Crystals of space group P3m1 that contain oxygen compared by effective electron mass and minimum optical phonon frequency

Here we compare 7 crystals of space group P3m1 that contain oxygen. For each one the table gives the effective electron mass and minimum optical phonon frequency. The values come from r2SCAN calculations in the unnamed code.

```
crystal    electron mass (mₑ)  min. optical phonon at Γ (cm⁻¹)
LaScO3                  1.031                              130
ZnGeO2                  0.335                               61
Mg2ZnCdO4               0.288                               56
GaAgO2                  0.255                               22
CaZn5O6                 0.244                               28
Zn2CdO3                 0.122                               28
ZnCdO2                  0.100                               25
```

The effective electron mass and the minimum optical phonon frequency tend to rise together. A larger effective electron mass usually goes with a higher minimum optical phonon frequency. Zn2CdO3 has an effective electron mass of 0.122 mₑ and a minimum optical phonon frequency of 28 cm⁻¹. GaAgO2 has a larger effective electron mass, 0.255 mₑ. Its minimum optical phonon frequency, 22 cm⁻¹, is nonetheless lower. This pair goes against the trend. ZnCdO2 shows the smallest effective electron mass, 0.100 mₑ. LaScO3 shows the largest, 1.031 mₑ.